We consider here 13 crystals of three elements, whose density and minimum optical phonon frequency were computed with vdW-DF3-opt2 in Quantum ESPRESSO 7.5 and are listed in the table that follows.

| crystal | density (g/cm³) | min. optical phonon at Γ (cm⁻¹) |
|---|---|---|
| Sr2SiO4 (I4/mmm) | 5.284 | 147.3 |
| Ca2Ti2O5 (P4/mmm) | 3.913 | -120.1 |
| Ti2Pb2O5 (P4/mmm) | 7.867 | -157.2 |
| SrRu2O6 (P-31m) | 5.254 | 103.6 |
| GeSb2Te4 (R3m) | 6.213 | 26.1 |
| MgZnS2 (P-4m2) | 3.026 | 102.2 |
| InNiSb (half-Heusler) | 8.060 | 137.1 |
| AlPbTe3 (P-31m) | 6.459 | -35.6 |
| PdPtSi (half-Heusler) | 11.809 | 176.1 |
| AlGeTe3 (P-31m) | 5.377 | 54.7 |
| Cd2SiO4 (I4/mmm) | 7.119 | 97.0 |
| SiPb2O4 (I4/mmm) | 9.373 | -25.1 |
| InNi2Cu (P4/mmm) | 9.477 | 120.0 |

The minimum optical phonon frequency ranges from -157.2 cm⁻¹ for Ti2Pb2O5 to 176.1 cm⁻¹ for PdPtSi. Within this table, the density and the minimum optical phonon frequency show no clear relation to one another. Although the density of SiPb2O4, 9.373 g/cm³, is close to that of InNi2Cu, 9.477 g/cm³, their minimum optical phonon frequencies differ markedly, at -25.1 cm⁻¹ and 120.0 cm⁻¹. The 3 crystals that contain lead have a mean minimum optical phonon frequency of -72.6 cm⁻¹, the remainder one of 84.4 cm⁻¹.

In the table of phonon frequencies, a negative value denotes an imaginary frequency, which indicates that the structure is not stable in this form.